Values of ionisation energy, electron affinity and minimum direct gap are given for 8 films that contain germanium. All were calculated with PBE in CP2K 2026.2. The crystal structures were relaxed beforehand with PBEsol.

```
crystal	crystal structure	film	ionisation energy (eV)	electron affinity (eV)	minimum direct gap (eV)
Ti2GeO6(001)	C2	5.9 Å	6.904	3.585	3.37
CaLi2GeO4(100)	I-42m	5.1 Å	6.869	3.422	3.45
Si5Ge(100)	Imm2	3.9 Å, H-capped	4.970	2.816	2.15
SiGe(100)	I-4m2	5.9 Å, H-capped	4.730	3.241	1.49
Ge4SnTe4Se(11-20)	R3m	6.3 Å	4.658	4.210	0.54
SiGe3(11-20)	P3m1	9.9 Å, H-capped	4.590	3.415	1.37
GeSnTe2(11-20)	R3m	6.4 Å	4.307	3.951	0.56
Hf2NiPtGe2(11-20)	R3m	4.2 Å	3.962	3.698	0.30
```

The table shows a tendency for the minimum direct gap to be larger in crystals whose ionisation energy is higher. An exception is Ti2GeO6(001): its ionisation energy is higher than that of CaLi2GeO4(100) (6.904 eV against 6.869 eV), but its minimum direct gap is smaller (3.37 eV against 3.45 eV). Of all entries, CaLi2GeO4(100) has the largest minimum direct gap, 3.45 eV, and Hf2NiPtGe2(11-20) the smallest minimum direct gap, 0.30 eV.